Results for crystals of space group P1: formation energies

For 6 crystals of space group P1, I calculated the formation energies with PBEsol in GPAW 26.7.0, and the results are in the table below. Only the mean atomic mass is not a result of the calculations, since it follows from the formula.

```
crystal	formation energy (eV/atom)	mean atomic mass (u)
HfTi2Si3O12	-2.902	30.6
Mg4SiGe2SnO12	-2.138	29.1
Al3Pd2Pt2Ge	-0.842	94.6
MgZn3Hg2Se6	-0.601	91.3
Al6GaInAs8	-0.382	59.1
InAgTeSe	-0.287	107.3
```

InAgTeSe has the highest formation energy in the table, at -0.287 eV/atom, and HfTi2Si3O12 the lowest, at -2.902 eV/atom. Broadly speaking, a crystal with a higher formation energy also has a higher mean atomic mass, but the pattern is not strict. Al6GaInAs8 and Al3Pd2Pt2Ge go the other way. The formation energy is -0.382 eV/atom for Al6GaInAs8 and -0.842 eV/atom for Al3Pd2Pt2Ge, so higher for Al6GaInAs8, but the mean atomic mass of Al6GaInAs8 is lower, 59.1 u against 94.6 u.